Below are 9 crystals of space group P3m1. Their effective electron masses come from RPBE calculations run in SIESTA 5.4.2. The crystal structures were relaxed beforehand with PBEsol, a different method from the one used for these values. The mean atomic mass is read off the formula, so it does not depend on the calculations.

| crystal | electron mass (mₑ) | mean atomic mass (u) |
|---|---|---|
| Zn4Cd4Te7Se | 0.095 | 105 |
| Mg4Cd4Te7Se | 0.132 | 95 |
| AlIn2AsP2 | 0.094 | 66 |
| AlGaIn4P6 | 0.155 | 62 |
| AlGaIn4N6 | 0.072 | 53 |
| Y2ScAlIn4N8 | 0.185 | 51 |
| AlGa3In2N6 | 0.133 | 46 |
| Al5InN6 | 0.409 | 28 |
| Si3CO8 | 0.754 | 19 |

Sorting by effective electron mass roughly sorts by mean atomic mass as well, but in the opposite direction. One case against the tendency: Mg4Cd4Te7Se has an effective electron mass of 0.132 mₑ and AlGaIn4N6 one of 0.072 mₑ, but the mean atomic mass of Mg4Cd4Te7Se (95 u) is higher than that of AlGaIn4N6 (53 u).

The effective electron mass ranges from 0.072 mₑ for AlGaIn4N6 up to 0.754 mₑ for Si3CO8. Zn4Cd4Te7Se and AlIn2AsP2 have nearly the same effective electron mass, 0.095 mₑ and 0.094 mₑ, yet their mean atomic masses clearly differ: 105 u and 66 u.

A calculation of this type cannot show that a crystal can be made. Several of the crystals here are so far only on paper.